## Calculated values of effective electron mass, formation energy, volume per atom and density across crystals that contain titanium

For 6 crystals that contain titanium, we calculated the effective electron mass, formation energy, volume per atom and density with LDA, using SIESTA, and the results are collected in the table below.

```
crystal     structure  electron mass (mₑ)  formation energy (eV/atom)  volume per atom (Å³)  density (g/cm³)
TiSnN2Cl2        Pmm2                 0.7                     -1.2105                17.212             4.27
Zr3TiO8          Amm2                 1.1                     -3.8691                10.523             5.91
Sr2TiSnO6        I4/m                 0.6                     -3.1730                12.263             5.93
TiAg4Se4        I-42m                 1.2                     -0.2589                23.102             6.35
ZrHfTiGeO8        I-4                 2.1                     -3.3677                10.207             7.03
MgTiGaIr        F-43m                 0.8                     -0.5994                14.442             9.60
```

There is a broad tendency for the volume per atom to be larger in crystals whose formation energy is higher. Compare ZrHfTiGeO8 with Zr3TiO8. The formation energy is higher for ZrHfTiGeO8 (-3.3677 eV/atom against -3.8691 eV/atom), but the volume per atom of ZrHfTiGeO8 is smaller (10.207 Å³ against 10.523 Å³). Of the entries, 3 crystals contain oxygen, and their mean volume per atom is 10.998 Å³, whereas the remaining crystals average 18.252 Å³.

Some of these crystals exist only on paper, and calculations of this kind cannot show whether all of them can be made.